VASP was used with r2SCAN+rVV10 to calculate minimum direct gaps. The calculations cover 9 crystals that contain silver. The table below gives the results. The structures used here come from a prior relaxation with PBEsol. The mean atomic mass is not a calculated result. It follows directly from the chemical formula.

| crystal | structure | minimum direct gap (eV) | mean atomic mass (u) |
|---|---|---|---|
| ScInAg2O4 | P-3m1 | 2.079 | 55 |
| Ti2Ag5F13 | C2/m | 2.063 | 44 |
| In2Ag2GeS6 | Cc | 1.198 | 65 |
| YAgTe2 | P-42_1m | 1.197 | 113 |
| Ag2IBr | R3m | 1.355 | 106 |
| TlAg2I3 | Cmcm | 2.565 | 133 |
| InAg7S4 | C2/m | 1.214 | 83 |
| Cs2InAgF6 | Fm-3m | 2.558 | 60 |
| TlAgI2 | P4/mmm | 1.691 | 142 |

Knowing the mean atomic mass of a crystal in this table says little about its minimum direct gap. The minimum direct gap ranges from 1.197 eV for YAgTe2 to 2.565 eV for TlAg2I3.